**Elastic constant C12 and longitudinal speed of sound of crystals that contain strontium**

For 13 crystals that contain strontium I have put together the elastic constant C12 and longitudinal speed of sound below. None of these numbers are measured. They come from rigid-ion Morse calculations run in LAMMPS 22 Jul 2025.

| crystal | C12 (GPa) | longitudinal speed of sound (km/s) |
|---|---|---|
| BaSrTi2O6 (Fm-3m) | 128.3 | 7.20 |
| SrTiO3 (P4/mbm) | 125.9 | 7.68 |
| BaSrTiSnO6 (F-43m) | 114.3 | 6.73 |
| BaSrZr2O6 (I-42m) | 99.6 | 7.08 |
| BaSr2Sn3O9 (P-3m1) | 93.0 | 6.49 |
| SrMgO2 (R-3m) | 89.8 | 6.01 |
| BaSrZrSnO6 (P4/mmm) | 85.2 | 6.92 |
| SrZnSn2O6 (P4/mmm) | 84.8 | 6.61 |
| BaSr2Zr3O9 (P4/mmm) | 76.5 | 7.54 |
| Sr3TiSnO7 (I4mm) | 76.0 | 6.35 |
| Sr6GeO8 (Fm-3m) | 39.7 | 5.40 |
| Sr6SnO8 (Fm-3m) | 36.2 | 5.10 |
| Sr3TiO5 (I4/mcm) | 33.5 | 4.88 |

Of the crystals in the table, SrTiO3 has the highest longitudinal speed of sound (7.68 km/s) and Sr3TiO5 the lowest longitudinal speed of sound (4.88 km/s). As a rough guide, the crystals whose longitudinal speed of sound is higher are mostly also the ones whose elastic constant C12 is higher.

The tendency does not hold for BaSr2Zr3O9 and BaSrTiSnO6. Although BaSr2Zr3O9 has a higher longitudinal speed of sound (7.54 km/s against 6.73 km/s), its elastic constant C12 (76.5 GPa) is lower than that of BaSrTiSnO6 (114.3 GPa). If you separate out the 6 crystals that contain barium, their mean longitudinal speed of sound is 6.99 km/s, compared with 6.00 km/s for the rest.

Keep in mind that calculations like these don't tell us whether all of these crystals can actually be made. Some of them exist only on paper.